Table of band gap and effective hole mass for crystals that contain zinc

The following table contains calculated band gap and effective hole mass for 7 crystals that contain zinc. The calculations were done with PBE+D3 in CP2K. Before these calculations, I relaxed all structures with r2SCAN. The mean atomic mass follows from the formula alone and is not a result of the calculations.

| crystal | structure | band gap (eV) | mean atomic mass (u) | hole mass (mₑ) |
|---|---|---|---|---|
| Mg2ZnCd2HgTe6 | P1 | 0.9 | 109 | 0.21 |
| Zn4Te3Se | I-42m | 1.1 | 90 | 0.19 |
| Zn3SeS2 | R3 | 1.8 | 57 | 0.37 |
| Zn2Ge2AsP3 | C2 | 1.0 | 55 | 0.17 |
| Zn2GeSnN4 | Pc | 1.1 | 47 | 0.39 |
| Zn4SiGeSn2N8 | P1 | 1.4 | 44 | 0.49 |
| Zn2SiSnN4 | Pc | 1.7 | 42 | 0.91 |

The smallest effective hole mass in this set is that of Zn2Ge2AsP3 (0.17 mₑ), and the largest is that of Zn2SiSnN4 (0.91 mₑ). As a rule, though with some exceptions, I find a lower mean atomic mass for crystals whose effective hole mass is larger. The tendency does not hold for Mg2ZnCd2HgTe6 and Zn2Ge2AsP3. The effective hole mass of Mg2ZnCd2HgTe6 is larger (0.21 mₑ, against 0.17 mₑ for Zn2Ge2AsP3). Its mean atomic mass is higher (109 u, against 55 u). Separating the 3 crystals that contain tin from the rest gives mean effective hole masses of 0.60 mₑ and 0.23 mₑ, respectively.